The table holds calculated net spin moment per atom and formation energy of 10 crystals of space group P-6m2. Method: PBE. Program: GPAW. The mean atomic mass is not a calculated result. It follows from the formula.

```
crystal,net moment per atom (μB),mean atomic mass (u),formation energy (eV/atom)
MgMn6Al3As3,0.9,50.7,-0.1759
TiCo4Ge,0.1,59.4,-0.1196
Co2Cu,1.1,60.5,0.0844
TiNi6SiGe5,0.1,60.9,-0.3735
TiCo4Mo,0.4,63.3,-0.1321
Co4SnP,0.2,64.2,0.0718
Co5CuRu,1.1,65.6,0.1072
GaFe6Bi,1.8,76.7,0.1515
Co6AgIr,1.4,81.7,0.1524
CoRu2Mo,0.4,89.3,0.1244
```

The mean net spin moment per atom is 0.2 μB for the 3 crystals that contain titanium. It is 1.0 μB for the rest. A higher formation energy mostly goes with a larger net spin moment per atom. Compare Co4SnP and MgMn6Al3As3. For Co4SnP, the formation energy is 0.0718 eV/atom, for MgMn6Al3As3 it is −0.1759 eV/atom. So the formation energy of Co4SnP is higher. But the net spin moment per atom of Co4SnP, 0.2 μB, is smaller than that of MgMn6Al3As3, 0.9 μB.